Table of lattice parameter a and density for crystals of space group P4_2/mbc that contain oxygen

Calculated with PBEsol in VASP: lattice parameter a and density for 6 crystals of space group P4_2/mbc that contain oxygen.

```
crystal  a (Å)  density (g/cm³)
Pb3O4     8.83             8.76
NiAs2O4   8.16             4.81
Sn3O4     8.62             6.00
MnAs2O4   8.55             4.24
CuAs2O4   8.64             4.43
Sn2PbO4   8.72             6.82
```

On the whole, lattice parameter a follows density: the higher the density, the larger the lattice parameter a, with exceptions. One exception: the density of NiAs2O4 is higher than that of MnAs2O4, 4.81 g/cm³ against 4.24 g/cm³, yet its lattice parameter a, 8.16 Å, is smaller than 8.55 Å. Of all entries, Pb3O4 has the largest lattice parameter a, 8.83 Å, and NiAs2O4 the smallest lattice parameter a, 8.16 Å.